Shear modulus and minimum direct gap across crystals of space group Imm2

This table holds calculated values of the shear modulus and minimum direct gap for 11 crystals of space group Imm2. The calculations were done in VASP at the PBE level.

```
crystal   shear modulus (GPa)  minimum direct gap (eV)
Mg4HgTe5                12.58                     1.34
B3SbP2                 127.23                     0.79
Al5As4P                 41.24                     1.46
Al2InAs3                34.41                     0.89
Al2GaP3                 48.39                     1.94
AlGa2Sb3                29.08                     0.20
TaNbN2                 242.21                     0.65
Al3Sb2As                31.81                     1.01
Al3SbP2                 39.67                     0.75
Si2N2O                  88.59                     4.69
Ga3SbP2                 41.85                     0.41
```

Knowing the minimum direct gap of a crystal here tells us little about its shear modulus.